The density, formation energy and mean nearest-neighbour distance of 12 crystals that contain indium appear in the table that follows. They come from calculations with PET-MAD-S 1.6, carried out in UPET 0.3.1. The mean atomic mass column is obtained from the formula alone, not from the computed results.

```
crystal        structure  density (g/cm³)  formation energy (eV/atom)  mean atomic mass (u)  mean nearest-neighbour distance (Å)
MgNb6In             Pm-3              7.7                      0.0975                    87                               2.7254
AlIn5N6             P3m1              6.5                     -0.3130                    57                               2.0854
GaIn3Sb2As2         Pmm2              5.6                     -0.2793                   101                               2.6250
Ga2In4Sb3As2P         C2              5.5                     -0.2872                    95                               2.5519
GaInAs2           Pmc2_1              5.4                     -0.3894                    84                               2.5050
AlIn3P4             Pmmm              5.0                      0.1362                    62                               2.6947
In8SbAsP6             Cm              5.0                     -0.3365                    81                               2.5726
Al3In3Sb2AsP3       Aem2              4.5                     -0.4026                    70                               2.5013
Ga2InP3            I-4m2              4.4                     -0.4500                    58                               2.4017
Al2In3As2P3         Imm2              4.3                     -0.4788                    64                               2.4758
Al9Ga2InN12         P31m              4.2                     -1.3320                    28                               1.9057
Rb2InAgBr3Cl3       Fmm2              4.0                     -1.5379                    74                               2.8280
```

As a general tendency, where the mean atomic mass is higher, the mean nearest-neighbour distance is larger too. Compare Ga2In4Sb3As2P with Rb2InAgBr3Cl3. The mean atomic mass of Ga2In4Sb3As2P is higher (95 u against 74 u), while its mean nearest-neighbour distance is smaller (2.5519 Å against 2.8280 Å). No crystal in the table exceeds the mean nearest-neighbour distance of Rb2InAgBr3Cl3, which is 2.8280 Å, and none falls below that of Al9Ga2InN12, which is 1.9057 Å.